This table holds 10 point defects in crystals that contain phosphorus. Each row gives the maximum shift of a host atom and outward shift of the neighbours, calculated with rev-vdW-DF2 in VASP 6.6.1.

| crystal | crystal structure | defect | max. shift of a host atom (Å) | mean outward shift of neighbours (Å) |
|---|---|---|---|---|
| PtPBr | P3m1 | Br-on-Pt antisite, cell of 27 atoms | 0.6 | 0.55 |
| MnPS3 | C2/m | S-on-P antisite, cell of 30 atoms | 0.6 | 0.13 |
| Al2PN | R3m | P vacancy, cell of 51 atoms | 0.4 | −0.22 |
| NiPS3 | C2/m | Ni-on-S antisite (site 2 of 2), cell of 30 atoms | 0.5 | −0.28 |
| MnNiP2S6 | C2 | Mn-on-P antisite, cell of 30 atoms | 0.6 | −0.04 |
| BPS4 | I222 | P vacancy, +2.4% biaxial strain in the (001) plane, cell of 35 atoms | 0.5 | −0.39 |
| Ni2SbPS6 | P31m | Ni vacancy, cell of 29 atoms | 0.2 | 0.09 |
| NiPO3 | C2/m | Ni-on-P antisite, cell of 30 atoms | 0.9 | −0.18 |
| BP | P-6m2 | B-on-P antisite (site 2 of 2), cell of 36 atoms | 0.1 | −0.12 |
| AlPSe4 | I222 | Se-on-P antisite, cell of 36 atoms | 0.4 | 0.23 |

The B-on-P antisite in BP shows the smallest maximum shift of a host atom, 0.1 Å. The Ni-on-P antisite in NiPO3 shows the largest, 0.9 Å. The outward shift of the neighbours neither rises nor falls in any clear way with the maximum shift of a host atom here.